## Table of elastic constant C44 and minimum optical phonon frequency for crystals of four elements

Below are the elastic constant C44 and minimum optical phonon frequency for 17 crystals of four elements. All values come from PBEsol calculations that I ran in the unnamed code.

```
crystal      structure  C44 (GPa)  min. optical phonon at Γ (cm⁻¹)
MgCdHgSe3         P3m1      12.64                            23.34
Cs4ZrHfI12        R-3m       5.30                            12.86
Ca6SiSnN2        Fm-3m      45.33                            65.52
Zn3CdSeS3         P3m1      22.97                            39.80
In4SbAsP2        I-42m      34.87                            51.20
Sc2AlIn2N5         R3m      99.90                            83.83
LiAgB2Se4          I-4      35.37                            54.18
MgSc2HfO6           R3      80.16                           172.50
Cd6Te3Se2S        P3m1      11.93                            18.62
Ge8Te4SeS3        R-3m      66.34                          −108.66
GaBiTeO6          P312      72.24                           104.96
MnCoRuSi         F-43m     136.99                           228.20
HfTi2CN2          P3m1     208.79                           143.67
Be2SiSnP4          I-4      71.23                           127.52
Y2CdSiO6           R-3      37.57                           123.84
Nb4MoCN4          P3m1     200.70                           109.79
In3AgAs2Se2      P-4m2      24.44                            29.94
```

I see a tendency for the elastic constant C44 to follow the minimum optical phonon frequency: where the minimum optical phonon frequency is higher, the elastic constant C44 is mostly higher too. One exception is Zn3CdSeS3: its minimum optical phonon frequency is higher than that of Ge8Te4SeS3 (39.80 cm⁻¹ against −108.66 cm⁻¹), yet its elastic constant C44 is lower (22.97 GPa against 66.34 GPa). The same happens with MgSc2HfO6 and Nb4MoCN4. Although MgSc2HfO6 has the higher minimum optical phonon frequency (172.50 cm⁻¹ versus 109.79 cm⁻¹), its elastic constant C44 is lower: 80.16 GPa against 200.70 GPa for Nb4MoCN4. The 3 crystals that contain sulfur have a mean minimum optical phonon frequency of −16.75 cm⁻¹. For the others the mean is 95.10 cm⁻¹. MnCoRuSi has the highest minimum optical phonon frequency in the table, at 228.20 cm⁻¹, and Ge8Te4SeS3 the lowest minimum optical phonon frequency, at −108.66 cm⁻¹. The phonon table uses negative numbers for imaginary frequencies. If the table contains one, the structure is not stable in the form shown, and I treat it accordingly. Some of these crystals exist only on paper, and calculations like these do not show which of them can be made.